## Density of states near the Fermi level and substitution energy of bismuth-doped crystals

Table 1 gives calculated values of density of states near the Fermi level and substitution energy for 11 bismuth-doped crystals. The calculations used PBE and were run in VASP.

```
crystal    crystal structure                      defect  DOS within 0.4 eV of the Fermi level (states/eV per atom)  substitution energy (eV)
ZrTiSi2               Pmn2_1  Bi-doped, cell of 32 atoms                                                        0.4                     2.949
NiSb2                   Pnnm  Bi-doped, cell of 24 atoms                                                        0.5                     0.327
Ti3Sb                  Pm-3n  Bi-doped, cell of 32 atoms                                                        1.5                     1.006
In2Pt           antifluorite  Bi-doped, cell of 24 atoms                                                        0.4                     0.452
V2H                     C2/m  Bi-doped, cell of 36 atoms                                                        0.6                     1.327
Ni8Si3Ge5                 Pm  Bi-doped, cell of 32 atoms                                                        0.4                     1.722
TiMoN2                   P-6  Bi-doped, cell of 36 atoms                                                        0.2                     5.328
NaAlGe                P4/nmm  Bi-doped, cell of 24 atoms                                                        0.2                     0.436
Si3Sn                   C2/m  Bi-doped, cell of 32 atoms                                                        0.2                     0.767
Si2GeSn                 P3m1  Bi-doped, cell of 36 atoms                                                        0.1                     0.877
ZrHfTi2N4              I-4m2  Bi-doped, cell of 32 atoms                                                        0.4                     7.581
```

Within this table, the substitution energy and the density of states near the Fermi level show no evident correlation.

Defects here are uncharged. The pure elements serve as the reservoir for atoms added or removed.